### Density and mean nearest-neighbour distance in a set of crystals of two elements

Here are 7 crystals of two elements. The columns show density and mean nearest-neighbour distance. These are calculated values. The method is PET-MAD-S 1.6, and the program is UPET. The atomic mass column needs no calculation. The formula fixes it.

```
crystal           density (g/cm³)  mean atomic mass (u)  mean nearest-neighbour distance (Å)
Pt3Ge (C2/m)                 17.6                   164                                2.466
Nb3Cu (Cmmm)                  8.6                    86                                2.701
In2Sn (C2/m)                  7.3                   116                                3.303
SnSe (CsCl type)              6.7                    99                                3.171
GaSn (NiAs type)              6.5                    94                                2.913
Ti5Se4 (I4/m)                 5.6                    62                                2.601
AlP (P6_3/mmc)                2.5                    29                                2.365
```

The top value of the density belongs to Pt3Ge: 17.6 g/cm³. The bottom value belongs to AlP: 2.5 g/cm³. A higher density mostly goes with a higher mean atomic mass. The link is not strict. An exception is Nb3Cu compared with SnSe. Its density is higher: 8.6 g/cm³ versus 6.7 g/cm³. Its mean atomic mass is lower: 86 u versus 99 u. SnSe has the heavier atoms. Yet it is the less dense of the two. The reason is volume. Each atom of SnSe takes up 24.553 Å³, against 16.569 Å³ for Nb3Cu. Density is mean atomic mass over volume per atom. The extra volume more than makes up for the extra mass.